The following table gives 8 crystals of space group Pmm2 together with their formation energy, density and volume per atom, as obtained from MACE-MPA-0 calculations run in MACE 0.3.16.

| crystal | formation energy (eV/atom) | density (g/cm³) | volume per atom (Å³) |
|---|---|---|---|
| Ca2ScNbO6 | -3.13 | 3.74 | 13.9 |
| MgZn3O4 | -1.87 | 4.78 | 12.4 |
| Ti3Co2Ni2Si5 | -0.52 | 5.08 | 14.1 |
| TiTaSi2 | -0.37 | 7.80 | 15.2 |
| ZrTiTaV | 0.15 | 8.63 | 17.8 |
| In2Ni6BiSb | -0.04 | 9.28 | 16.3 |
| Co11Ru | 0.05 | 9.28 | 11.2 |
| NiCu2Pt | -0.06 | 12.42 | 12.7 |

The density is highest for NiCu2Pt (12.42 g/cm³) and lowest for Ca2ScNbO6 (3.74 g/cm³). Crystals with a higher formation energy tend to have a higher density as well, although the trend is not strict. One exception is worth pointing out: ZrTiTaV has a higher formation energy than NiCu2Pt (0.15 eV/atom against -0.06 eV/atom), but its density is lower, 8.63 g/cm³ compared with 12.42 g/cm³. Whether all of these crystals can be made is not something these calculations can answer. Some of them exist only on paper.